## Calculated effective electron mass, effective hole mass and mean nearest-neighbour distance for crystals of space group P-6m2 that contain oxygen

Values of effective electron mass, effective hole mass and mean nearest-neighbour distance for 14 crystals of space group P-6m2 that contain oxygen. They were calculated in VASP with PBE. Mean atomic mass comes from the formula alone, not from the calculations.

| crystal | electron mass (mₑ) | hole mass (mₑ) | mean atomic mass (u) | mean nearest-neighbour distance (Å) |
|---|---|---|---|---|
| Na2SeO | 0.502 | 0.66 | 35 | 2.39 |
| KCa4AsO3 | 0.384 | 2.16 | 36 | 2.39 |
| La2HfN2O2 | 0.901 | 0.62 | 74 | 2.28 |
| La2InBiO6 | 0.703 | 1.16 | 70 | 2.27 |
| Ca3ZnO4 | 0.399 | 2.08 | 31 | 2.22 |
| Na2SrSnO4 | 0.443 | 2.82 | 40 | 2.19 |
| La2AlBiO6 | 0.588 | 1.14 | 61 | 2.16 |
| YSc2BiO6 | 0.511 | 1.75 | 48 | 2.13 |
| La2LuAlO6 | 0.429 | 2.24 | 58 | 2.11 |
| Y2GaInO6 | 0.368 | 1.21 | 46 | 2.08 |
| ScAlBi2O6 | 0.304 | 1.45 | 59 | 2.07 |
| Sc2GaInO6 | 0.383 | 1.28 | 37 | 2.06 |
| Mg2ZnO3 | 0.293 | 1.76 | 27 | 2.03 |
| Li2GaInO4 | 0.315 | 1.48 | 33 | 1.87 |

There is a tendency here. Crystals with a larger mean nearest-neighbour distance usually have a larger effective electron mass. KCa4AsO3 goes against this: its mean nearest-neighbour distance is larger than that of La2AlBiO6 (2.39 Å against 2.16 Å), yet its effective electron mass is smaller (0.384 mₑ against 0.588 mₑ).